Calculated with PET-OMat-S+D3(BJ) in UPET, the change in volume per atom and distance to the site's neighbours of 10 point defects in crystals that contain gallium are collected in the table below.

| crystal | crystal structure | defect | change in volume (%) | mean distance to neighbours (Å) |
|---|---|---|---|---|
| Ga3InTe2Se2 | P3m1 | 11.1% Sn | 0.10 | 2.6458 |
| GaN | wurtzite | 2.78% Re | 0.59 | 1.9787 |
| GaIn2N3 | P3m1 | Al-doped, cell of 36 atoms | -0.50 | 1.9654 |
| Al2GaAs3 | Imm2 | Te-doped, cell of 30 atoms | 1.73 | 2.6865 |
| YAlGaN3 | Cc | 16.7% Sn | 1.56 | 2.0562 |
| Al5GaN6 | R3 | Ge-doped, cell of 48 atoms | -0.38 | 1.8868 |
| GaInS2 | P6_3mc | Pb-doped, cell of 32 atoms | 0.83 | 2.6525 |
| GaCuTeS | I2_12_12_1 | As-doped, cell of 32 atoms | 0.69 | 2.3786 |
| Ga4SeS3 | P3m1 | Br-doped, cell of 32 atoms | 1.69 | 2.6225 |
| Ga3InS4 | P3m1 | As-doped, cell of 32 atoms | 0.83 | 2.4141 |

At the top of the change in volume per atom range sits Te-doped Al2GaAs3 with 1.73 %. At the bottom is Al-doped GaIn2N3 with -0.50 %. As a general tendency, a larger distance to the site's neighbours goes with a larger change in volume per atom in this table. One exception: Ga3InTe2Se2 with 11.1% Sn has the larger distance to the site's neighbours (2.6458 Å against 2.0562 Å for YAlGaN3 with 16.7% Sn), yet its change in volume per atom (0.10 %) is smaller than that of YAlGaN3 with 16.7% Sn (1.56 %). For GaN with 2.78% Re and Al-doped GaIn2N3, distance to the site's neighbours is almost identical at 1.9787 Å and 1.9654 Å, whereas change in volume per atom differs clearly, at 0.59 % and -0.50 %.